For 17 crystals that contain platinum, we calculated the Fermi velocity and density of states near the Fermi level with WC, using FLEUR, and the results are collected in the table below. The crystal structures used here had been relaxed beforehand with a different method, PBEsol. No calculation is needed for the mean atomic mass, which follows from the formula of each crystal.

```
crystal   structure  mean Fermi velocity (×10⁵ m/s)  mean atomic mass (u)  DOS within 0.2 eV of the Fermi level (states/eV per atom)
MnFeCoPt       Pmmm                            2.58                    91                                                       1.53
PtGe       wurtzite                            3.92                   134                                                       0.42
PtSn2      fluorite                            8.79                   144                                                       0.35
AlCoPt         P3m1                            3.29                    94                                                       0.82
PtRe           Pmma                            3.69                   191                                                       0.88
PtRu3          R-3m                            5.18                   125                                                       1.00
TiCu2Pt     Heusler                            2.90                    93                                                       1.10
Mn2PdPt        C2/m                            3.46                   103                                                       0.93
CuPt2Pb     Heusler                            6.89                   165                                                       0.55
CuPt       I4_1/amd                            2.87                   129                                                       0.80
TaGaPt2     Heusler                            5.22                   160                                                       0.63
PtRu3          Pmmm                            4.81                   125                                                       1.02
LuIn2Pt      P4/mmm                            6.96                   150                                                       0.54
Pd3Pt          R-3m                            3.05                   129                                                       1.96
Mg2AgPt      P4/mmm                            7.95                    88                                                       0.33
Pt2RhIr        P3m1                            3.49                   171                                                       1.43
AlPt       I4_1/amd                            9.94                   111                                                       0.19
```

The density of states near the Fermi level and the Fermi velocity largely run against each other, so a higher density of states near the Fermi level mostly comes with a lower Fermi velocity. The trend does not hold for PtRu3 (Pmmm) and CuPt. Although the density of states near the Fermi level of PtRu3 (Pmmm), 1.02 states/eV per atom, is higher than that of CuPt, 0.80 states/eV per atom, its Fermi velocity is higher, at 4.81 ×10⁵ m/s against 2.87 ×10⁵ m/s. The density of states near the Fermi level ranges from 0.19 states/eV per atom for AlPt up to 1.96 states/eV per atom for Pd3Pt.